The table that follows gathers 6 crystals of space group P-6m2 together with their effective electron mass, mean nearest-neighbour distance and effective hole mass. The values are not measured but calculated, with rev-vdW-DF2 as implemented in VASP.

```
crystal   electron mass (mₑ)  mean nearest-neighbour distance (Å)  hole mass (mₑ)
GaB5P3N3               0.332                               1.7523            0.19
WMoO4                  0.648                               2.0437            0.49
Al2PN                  0.156                               2.1128            1.31
W3MoSe8                0.537                               2.5444            0.95
Mo2Te3Se               0.667                               2.6856            1.47
Ge3SnBr8               1.099                               2.9020            1.71
```

Looking down the table, I see that the crystals with a larger mean nearest-neighbour distance mostly show a larger effective hole mass too. I note an exception in W3MoSe8 and Al2PN. Although W3MoSe8 has a larger mean nearest-neighbour distance (2.5444 Å) than Al2PN (2.1128 Å), its effective hole mass of 0.95 mₑ is smaller than the 1.31 mₑ found for Al2PN. No crystal in the table exceeds Ge3SnBr8 in mean nearest-neighbour distance (2.9020 Å), and none falls below GaB5P3N3 (1.7523 Å).